### Crystals with the fluorite structure: heat capacity at 300 K and Grüneisen parameter

We calculate the heat capacity at 300 K and Grüneisen parameter of 15 crystals with the fluorite structure with PET-OMAD-S in UPET 0.3.1, and the following table reports the results.

| crystal | isobaric heat capacity at 300 K (J/(K·mol of atoms)) | Grüneisen parameter at 300 K |
|---|---|---|
| PtSn2 | 24.87 | 1.95 |
| BaF2 | 24.20 | 1.92 |
| VH2 | 9.15 | 2.04 |
| PdGe2 | 24.70 | 2.16 |
| BaH2 | 15.53 | 1.14 |
| NiSi2 | 21.84 | 1.95 |
| CaF2 | 22.61 | 1.77 |
| CaCl2 | 25.05 | 2.12 |
| SrBr2 | 25.77 | 2.04 |
| PtSi2 | 22.53 | 2.02 |
| SrH2 | 14.19 | 1.11 |
| NiGe2 | 24.24 | 1.96 |
| BaCl2 | 25.82 | 2.35 |
| PbF2 | 26.08 | 3.15 |
| ScH2 | 10.10 | 1.10 |

Among these crystals, PbF2 has the largest Grüneisen parameter, 3.15, and ScH2 the smallest, 1.10. A higher heat capacity at 300 K tends to go with a larger Grüneisen parameter in this table. Compare CaF2 with VH2. The heat capacity at 300 K of CaF2 is higher (22.61 J/(K·mol of atoms) against 9.15 J/(K·mol of atoms)), while its Grüneisen parameter is smaller (1.77 against 2.04). For SrBr2 the heat capacity at 300 K is 25.77 J/(K·mol of atoms), for PbF2 it is 26.08 J/(K·mol of atoms), almost the same. The Grüneisen parameter, in contrast, differs clearly: 2.04 and 3.15.